Crystals of three elements compared by Fermi velocity, volume per atom and density

This entry collects the Fermi velocity, volume per atom and density of 9 crystals of three elements. All values come from PBE calculations run in VASP 6.6.1.

| crystal | mean Fermi velocity (×10⁵ m/s) | volume per atom (Å³) | density (g/cm³) |
|---|---|---|---|
| NbW2Mo (Imm2) | 7.5 | 16.467 | 14.03 |
| LuTaS2 (R-3m) | 4.8 | 17.542 | 9.94 |
| TaRu2W (Pmmm) | 4.1 | 15.519 | 15.17 |
| EuZnTe2 (R-3m) | 1.3 | 29.804 | 6.58 |
| LiAl2Rh (Heusler) | 8.1 | 13.726 | 4.95 |
| VMoS2 (P-3m1) | 4.4 | 13.962 | 6.27 |
| NiCuSb2 (P-3m1) | 7.1 | 18.794 | 8.08 |
| Zr2CoAg (Amm2) | 2.1 | 18.600 | 7.79 |
| ZrTaC2 (R-3m) | 7.2 | 12.049 | 10.21 |

The density ranges from 4.95 g/cm³ for LiAl2Rh to 15.17 g/cm³ for TaRu2W. Plotted against each other, the volume per atom and the density of these crystals scatter without a clear trend. Density equals mean atomic mass over volume per atom. If the mass is given in u and the volume in Å³, a factor of 1.6605 converts the ratio to g/cm³. Taking only the 3 crystals that contain tantalum, the density averages 11.77 g/cm³, whereas the others average 7.95 g/cm³.